### The longitudinal speed of sound and transverse speed of sound of crystals of space group P-3m1, as calculated

Here are 13 crystals of space group P-3m1 with their longitudinal speed of sound and transverse speed of sound, calculated with PET-OMat-S using UPET.

```
crystal     longitudinal speed of sound (km/s)  transverse speed of sound (km/s)
VMo3N4                                    8.69                              5.05
Al3Fe2Ni                                  7.35                              4.34
ZrHf3Al4N8                                7.30                              4.36
TaNbN2                                    7.02                              4.03
ZrHfNbN3                                  6.60                              3.56
Mg3P2                                     6.52                              3.41
YInN2                                     6.35                              3.67
Mg3As2                                    4.89                              2.52
InBi2N3                                   4.52                              2.29
MgSn2Se2S                                 4.22                              2.26
In2Cu9Sn                                  4.11                              1.89
AlIn2As3                                  3.87                              1.87
CrPtTe2                                   3.20                              1.22
```

Where the transverse speed of sound is higher, the longitudinal speed of sound tends to be higher too. Against this, ZrHf3Al4N8 has a higher transverse speed of sound than Al3Fe2Ni (4.36 km/s against 4.34 km/s), while its longitudinal speed of sound is lower: 7.30 km/s against 7.35 km/s.

The 6 crystals that contain nitrogen have a mean transverse speed of sound of 3.83 km/s, and the others one of 2.50 km/s. Of all the crystals here, VMo3N4 has the highest transverse speed of sound (5.05 km/s) and CrPtTe2 the lowest (1.22 km/s).